### Computed density, band gap and lattice parameter a for crystals of space group R3m that contain phosphorus

This table contains density, band gap and lattice parameter a of 13 crystals of space group R3m that contain phosphorus, computed at the r2SCAN+rVV10 level with the unnamed code. The mean atomic mass is derived from the chemical formula rather than from the calculations.

| crystal | mean atomic mass (u) | density (g/cm³) | band gap (eV) | a (Å) |
|---|---|---|---|---|
| Al3GaAs2P2 | 45.31 | 3.50 | 1.7 | 3.93 |
| AlGa3As2P2 | 55.99 | 4.36 | 1.5 | 3.93 |
| AlInP2 | 50.94 | 3.70 | 1.5 | 4.01 |
| Ga5As3P2 | 63.53 | 4.91 | 1.4 | 3.93 |
| Al3GaInP5 | 42.04 | 3.27 | 1.4 | 3.92 |
| BP | 20.89 | 2.11 | 1.0 | 3.20 |
| Ga3B2P5 | 38.57 | 3.85 | 0.8 | 3.59 |
| Al4SbAsP2 | 45.82 | 3.31 | 0.5 | 4.02 |
| SiPbP2 | 74.31 | 4.73 | 0.5 | 3.74 |
| In5As3P2 | 86.08 | 5.29 | 0.4 | 4.24 |
| Ga2In3As3P2 | 77.06 | 5.15 | 0.3 | 4.12 |
| In5Sb3P2 | 100.13 | 5.39 | 0.0 | 4.43 |
| Ga5Sb3P2 | 77.58 | 5.15 | 0.0 | 4.13 |

Crystals with a higher density mostly have a higher mean atomic mass as well. An exception is seen for Ga3B2P5 and Al4SbAsP2: Ga3B2P5 has the higher density of the two (3.85 g/cm³ against 3.31 g/cm³), yet its mean atomic mass is lower (38.57 u against 45.82 u). The heavier atoms of Al4SbAsP2 are outweighed by the room they take up, with a volume per atom of 23.010 Å³ against 16.614 Å³ for Ga3B2P5. As density is mean atomic mass over volume per atom, Al4SbAsP2 is the less dense of the two. The highest density in the table is found for In5Sb3P2 (5.39 g/cm³), the lowest for BP (2.11 g/cm³). Averaged over the 5 crystals that contain aluminium, the density is 3.63 g/cm³. The remaining crystals average 4.57 g/cm³.